**Point defects in crystals that contain molybdenum: calculated distance to the site's neighbours and change in volume per atom**

Using MACE with MACE-MPA-0, distance to the site's neighbours and change in volume per atom were calculated for 14 point defects in crystals that contain molybdenum. The table gives the results.

| crystal | crystal structure | defect | mean distance to neighbours (Å) | change in volume (%) |
|---|---|---|---|---|
| ZnMoO4 | P2/c | Hg-doped, cell of 24 atoms | 2.325 | 5.40 |
| TaWMo2Si8 | Pmmm | 12.5% In | 2.764 | 4.84 |
| W2MoN3 | P-6m2 | S-doped, cell of 24 atoms | 2.292 | 3.38 |
| Nb3MoN4 | Pmm2 | 16.7% Sb | 2.380 | 3.16 |
| InMo3Se3 | P6_3/m | 16.7% Cl | 2.668 | 2.87 |
| Ta2WMo | C2/m | 20% Bi | 2.901 | 1.87 |
| WMoO6 | P4mm | 4.17% N | 1.762 | 1.11 |
| Mo3Si | Pm-3n | 16.7% W | 2.863 | 0.03 |
| Al2Mo4CN | P-3m1 | 25% Zn | 2.877 | 0.02 |
| TaMo3N4 | C2/m | 8.33% W | 2.180 | -0.05 |
| TaNbAl12Mo2 | Pmmm | 8.33% Ni | 2.739 | -0.47 |
| IrMo3 | Pm-3n | Ni-doped, cell of 32 atoms | 2.729 | -0.52 |
| TiAl4Mo | C2/m | V-doped, cell of 24 atoms | 2.791 | -0.62 |
| MoSiC2 | P3m1 | V-doped, cell of 32 atoms | 1.927 | -0.96 |

The change in volume per atom ranges from -0.96 % for V-doped MoSiC2 to 5.40 % for Hg-doped ZnMoO4. Here the distance to the site's neighbours gives no useful hint about the change in volume per atom.

The 3 crystals that contain aluminium have a mean change in volume per atom of -0.36 %. The others average 1.92 %. The distance to the site's neighbours hardly separates TaWMo2Si8 with 12.5% In (2.764 Å) from V-doped TiAl4Mo (2.791 Å), yet the change in volume per atom does: 4.84 % against -0.62 %.